Computed mean nearest-neighbour distance and band gap for films that contain zirconium

For 12 films that contain zirconium, the table gives the mean nearest-neighbour distance and band gap as calculated with PBE in SIESTA.

| crystal | crystal structure | film | mean nearest-neighbour distance (Å) | band gap (eV) |
|---|---|---|---|---|
| ZrTiO4(010) | P2/c | 11.0 Å | 1.9255 | 2.73 |
| Zr3Ti2O10(100) | – | 9 Å, Ti at the surface | 1.9802 | 1.63 |
| ZrO2(110) | I4_1/amd | 7.1 Å | 2.0114 | 3.17 |
| Zr3Hf2O10(100) | – | 9 Å, Hf at the surface | 2.0652 | 3.11 |
| Zr3Sn2O10(100) | – | 9 Å, Sn at the surface | 2.1061 | 0.44 |
| Sr2ZrHfO6(001) | P2_1/c | 8.8 Å | 2.1231 | 3.54 |
| ZrHfN2(110) | P4/mmm | 4.6 Å | 2.2441 | 0.00 |
| ZrN(10-10) | NiAs type | 8.2 Å | 2.2470 | 0.00 |
| ZrCo2Si2(100) | I4/mmm | 3.7 Å | 2.3341 | 0.00 |
| ZrPtGe2(100) | Pmn2_1 | 8.2 Å | 2.6324 | 0.00 |
| Zr4Zn2PdPt(110) | – | 10 Å, Pt at the surface | 2.8280 | 0.00 |
| Zr3Hf(0001) | P6_3/mmc | 7.6 Å | 3.0977 | 0.00 |

As a tendency, crystals whose band gap is larger have a smaller mean nearest-neighbour distance. The tendency does not hold for Sr2ZrHfO6(001) and Zr3Ti2O10(100): the band gap of Sr2ZrHfO6(001) is larger (3.54 eV against 1.63 eV), but its mean nearest-neighbour distance, 2.1231 Å, is larger than that of Zr3Ti2O10(100), 1.9802 Å. At the extremes of mean nearest-neighbour distance stand Zr3Hf(0001) with 3.0977 Å and ZrTiO4(010) with 1.9255 Å.